The following data cover 9 crystals of three elements. Their exciton binding energy and energy of the first bright exciton were calculated with G0W0+BSE, using VASP. Before these calculations, the crystal structures were relaxed with r2SCAN. Mean atomic masses are taken from the formulae and do not come from the calculations.

| crystal | structure | binding energy of the lowest direct exciton (eV) | mean atomic mass (u) | first bright exciton (eV) |
|---|---|---|---|---|
| TiSnS4 | I-4 | 0.36 | 49.14 | 2.6 |
| SrBi2O6 | P-31m | 0.62 | 66.84 | 2.7 |
| ZrSnS4 | I-4 | 0.41 | 56.36 | 2.9 |
| CdTiO3 | R3c | 0.47 | 41.65 | 3.9 |
| LiYS2 | I-42d | 0.60 | 39.99 | 4.3 |
| Ge4PbO9 | C2 | 0.83 | 45.84 | 4.8 |
| BaCN2 | R-3m | 1.45 | 44.34 | 5.0 |
| HfZnO3 | R-3 | 0.61 | 58.37 | 5.5 |
| Li2ZrF6 | P-31m | 3.25 | 24.34 | 8.5 |

Where the exciton binding energy is larger, the energy of the first bright exciton is generally higher too. The tendency does not hold for SrBi2O6 and CdTiO3. Here the crystal with the larger exciton binding energy, SrBi2O6 (0.62 eV against 0.47 eV), has the lower energy of the first bright exciton (2.7 eV against 3.9 eV). The comparison of Ge4PbO9 with HfZnO3 gives a further exception. The exciton binding energy is 0.83 eV for Ge4PbO9 and 0.61 eV for HfZnO3, so Ge4PbO9 has the larger exciton binding energy, yet its energy of the first bright exciton of 4.8 eV is lower than the value of 5.5 eV for HfZnO3. At 3.25 eV, the exciton binding energy of Li2ZrF6 is the largest in the table. The exciton binding energy of TiSnS4, at 0.36 eV, is the smallest.